We look at 19 crystals of space group R-3m in this table. The band gap on the k-point mesh and maximum atomic spin moment were calculated with PBE+U, using VASP 6.6.1. A gap below 0.1 eV counts as zero.

```
crystal,gap on the k-point mesh (eV),max. spin moment of an atom (μB)
CrCo5O8,1.9,2.90
MnCu5F8,0.0,4.67
Gd2Fe15Cu2,0.0,7.06
MgZn3Ni3O8,0.0,1.66
Mn2Co3CuO8,0.6,4.45
Cs2HfCo3F12,3.2,2.79
Sr2VTeO6,0.3,2.62
CoAg5F8,0.0,2.88
Cr4PbO8,0.0,2.92
Li5FeNi4O10,0.0,4.27
Li4Al3FeO8,2.6,4.27
V3NiAg2O8,0.9,1.77
Cs4BaNi3F12,5.7,1.83
Nb4Fe3O12F2,1.9,3.79
VFe2Ni3O8,1.4,4.19
Rb2HfNi3F12,4.6,1.84
Rb2Fe3SnF12,1.9,3.78
Cs2HfMn3F12,3.0,4.67
K2TiCo3F12,1.6,2.79
```

The largest maximum atomic spin moment belongs to Gd2Fe15Cu2 (7.06 μB). The smallest maximum atomic spin moment belongs to MgZn3Ni3O8 (1.66 μB). There is no clear link between the maximum atomic spin moment and the band gap on the k-point mesh here. Among the crystals that contain copper, 3 in all, the mean maximum atomic spin moment is 5.39 μB. Among the others it is 3.06 μB.